**The calculated elastic constant C33, bulk modulus, volume per atom and shear modulus of a set of crystals of space group I4mm**

The table brings together 7 crystals of space group I4mm and their elastic constant C33, bulk modulus, volume per atom and shear modulus, every figure the result of a calculation with MACE-MPA-0, run in MACE 0.3.16.

| crystal | C33 (GPa) | bulk modulus (GPa) | volume per atom (Å³) | shear modulus (GPa) |
|---|---|---|---|---|
| HfTi2CN2 | 511.24 | 277 | 10.592 | 178.7 |
| SmYCuO4 | 236.70 | 146 | 13.063 | 56.5 |
| Ba3ZrHfO7 | 218.60 | 123 | 16.457 | 65.2 |
| TiTaCu2Ag | 145.17 | 120 | 15.325 | 38.8 |
| Ba3TaRhO7 | 143.78 | 109 | 15.577 | 46.5 |
| In2Ni3Au | 150.43 | 94 | 16.431 | 18.8 |
| SrPBr | 16.19 | 16 | 31.392 | 10.8 |

No crystal in the table has an elastic constant C33 above that of HfTi2CN2, which comes to 511.24 GPa, and none falls below that of SrPBr, at 16.19 GPa. A higher elastic constant C33 tends to go with a higher bulk modulus in this table. The comparison of In2Ni3Au with TiTaCu2Ag goes against the trend. With 150.43 GPa to 145.17 GPa, In2Ni3Au has the higher elastic constant C33, but with 94 GPa to 120 GPa, its bulk modulus is the lower of the two.